Table of band gap and surface energy for films with (11-20) faces

For 10 films with (11-20) faces, the band gap and surface energy were calculated with PBEsol using VASP 6.6.1, and the results are collected in the following table.

| crystal | crystal structure | film | band gap (eV) | surface energy (J/m²) |
|---|---|---|---|---|
| Cd2TeSe(11-20) | R3m | 4.5 Å | 1.926 | 0.239 |
| Zn2CdSeS2(11-20) | P3m1 | 5.9 Å | 2.009 | 0.387 |
| ZnAlSbTe(11-20) | R3m | 8.7 Å | 1.156 | 0.469 |
| Al5Sb4As(11-20) | R3m | 4.3 Å | 1.446 | 0.532 |
| Ba2SO(11-20) | R-3m | 6.2 Å | 1.617 | 0.677 |
| SrCaO2(11-20) | P-6m2 | 3.4 Å | 0.741 | 0.724 |
| Al3InSb3As(11-20) | R3m | 17.3 Å | 0.445 | 0.873 |
| AlAgO2(11-20) | P6_3/mmc | 5.8 Å | 1.559 | 1.279 |
| CaScTlN2(11-20) | R3m | 6.8 Å | 1.376 | 1.353 |
| TiAl2W3C2(11-20) | P3m1 | 4.5 Å | 0.000 | 2.833 |

As a rule, though not without exceptions, the crystals whose band gap is larger are those whose surface energy is lower. Not every pair follows this rule. With 1.559 eV against 1.156 eV, AlAgO2(11-20) has a larger band gap than ZnAlSbTe(11-20), but its surface energy is higher: 1.279 J/m² compared with 0.469 J/m².

Another case that runs against the tendency involves CaScTlN2(11-20) and SrCaO2(11-20). The band gap is larger for CaScTlN2(11-20), at 1.376 eV, than for SrCaO2(11-20), at 0.741 eV, whereas the surface energy is higher for CaScTlN2(11-20) (1.353 J/m²) than for SrCaO2(11-20) (0.724 J/m²). The surface energy ranges from 0.239 J/m² for Cd2TeSe(11-20) to 2.833 J/m² for TiAl2W3C2(11-20).